**Results for crystals that contain aluminium: band gaps**

We calculated the band gaps of 8 crystals that contain aluminium with PBEsol, using ABINIT, and collect the results here. The mean atomic mass is not a result of the calculations. It follows directly from the formula.

```
crystal        structure  mean atomic mass (u)  band gap (eV)
Al4GaP5              I-4                  33.3            1.5
Al2InP3             P3m1                  43.6            1.2
Al3InAs4             R3m                  61.9            0.9
Al3Ga3Sb2As3P         Cm                  65.8            0.8
Al8Sb4AsP3           R3m                  54.4            0.3
AlGa3As2N2            Pm                  51.8            0.0
Ti2AlGaO6             R3                  28.8            0.0
AlSb           rock salt                  74.4            0.0
```

Knowing the mean atomic mass of a crystal here tells you little about its band gap. Crystals that contain phosphorus, 4 in this table, average 0.9 eV in band gap, while the others average 0.2 eV.